## Table of electron affinity, minimum direct gap and ionisation energy: films with (110) faces

Each row gives the calculated electron affinity, minimum direct gap and ionisation energy of one of 8 films with (110) faces (PBE+D4, CP2K 2026.2). Structures: relaxed with PBEsol before these calculations.

| crystal | crystal structure | film | electron affinity (eV) | minimum direct gap (eV) | ionisation energy (eV) |
|---|---|---|---|---|---|
| NaCl(110) | rock salt | 9.9 Å | 2.0 | 4.257 | 6.22 |
| ZnCdTe2(110) | I-42d | 8.9 Å | 3.2 | 1.716 | 4.89 |
| GaP(110) | zinc blende | 9.6 Å | 4.4 | 1.683 | 5.32 |
| AlSb(110) | zinc blende | 4.4 Å | 3.8 | 1.605 | 5.26 |
| GaB2As3(110) | Cmc2_1 | 16.1 Å | 3.8 | 1.280 | 4.57 |
| AlCuTe2(110) | I-42d | 8.5 Å | 4.1 | 1.181 | 4.98 |
| InP(110) | zinc blende | 14.5 Å | 4.2 | 1.082 | 5.29 |
| InAs(110) | zinc blende | 6.5 Å | 4.5 | 0.898 | 4.87 |

Where the electron affinity is larger, the minimum direct gap tends to be smaller. The trend fails for GaP(110) against GaB2As3(110). With the larger electron affinity (4.4 eV against 3.8 eV), GaP(110) has the larger minimum direct gap (1.683 eV against 1.280 eV). The largest minimum direct gap belongs to NaCl(110) (4.257 eV), the smallest to InAs(110) (0.898 eV).